**Fermi velocity, formation energy and mean nearest-neighbour distance across a set of crystals of space group P4/mmm**

This section looks at 9 crystals of space group P4/mmm. For each of them, the Fermi velocity, formation energy and mean nearest-neighbour distance were calculated with optB88-vdW, using SIESTA.

| crystal | mean Fermi velocity (×10⁵ m/s) | formation energy (eV/atom) | mean nearest-neighbour distance (Å) |
|---|---|---|---|
| InSb | 8.88 | 0.0871 | 3.40 |
| Mn2FeNi | 2.47 | 0.0544 | 2.47 |
| TaGa | 6.16 | -0.0533 | 2.84 |
| TiGa | 4.25 | -0.4430 | 2.81 |
| TiCo2Ni | 2.31 | -0.3755 | 2.54 |
| TiMoCN | 5.69 | -0.9093 | 2.15 |
| ZrHfN2 | 9.87 | -2.1787 | 2.29 |
| ZrTiN2 | 6.94 | -2.1433 | 2.22 |
| SrCuO2 | 6.45 | -2.0579 | 2.14 |

On the whole, the formation energy tends to be higher where the mean nearest-neighbour distance is larger. An exception is TiGa: its mean nearest-neighbour distance is larger than that of Mn2FeNi (2.81 Å against 2.47 Å), yet its formation energy is lower (-0.4430 eV/atom against 0.0544 eV/atom).